Calculations with the unnamed plane-wave code at the r2SCAN+rVV10 level furnish the ionisation energy, mean nearest-neighbour distance, electron affinity and minimum direct gap of the 10 films with (010) faces collected in the following table.

```
crystal          crystal structure    film  ionisation energy (eV)  mean nearest-neighbour distance (Å)  electron affinity (eV)  minimum direct gap (eV)
AlGa3PN3(010)                   Cm   8.3 Å                    5.27                               1.9402                   3.661                    1.608
KCSN(010)                     Pbcm   6.6 Å                    6.38                               1.6830                   1.580                    4.804
ZnSnAsP(010)                    Cc  12.2 Å                    5.22                               2.4139                   4.492                    1.043
ScIn2Cu3O6(010)               C2/m   9.8 Å                    4.37                               1.8878                   3.534                    0.839
CoP2(010)                   P2_1/c   5.5 Å                    5.41                               2.1605                   4.942                    0.660
ScAlN2(010)                 Pna2_1   6.8 Å                    4.78                               1.8822                   1.891                    2.886
LiInSe2(010)                Pna2_1   8.6 Å                    6.30                               2.5152                   3.953                    2.342
SrW2O6(010)                   C2/m   4.4 Å                    6.58                               1.8827                   3.613                    3.168
HgP4(010)                   P2_1/c  10.4 Å                    5.11                               2.2585                   4.421                    0.687
Mg2ZnHgO4(010)                Amm2  15.9 Å                    5.84                               1.9684                   5.109                    0.819
```

No crystal in the table exceeds LiInSe2(010) in mean nearest-neighbour distance (2.5152 Å), and none falls below KCSN(010) (1.6830 Å). Taken as a whole, the table shows the mean nearest-neighbour distance increasing with the electron affinity, albeit not in every case. The tendency does not hold for Mg2ZnHgO4(010) and LiInSe2(010). Although the electron affinity of Mg2ZnHgO4(010) is larger (5.109 eV as against 3.953 eV), its mean nearest-neighbour distance of 1.9684 Å is smaller than the 2.5152 Å of LiInSe2(010).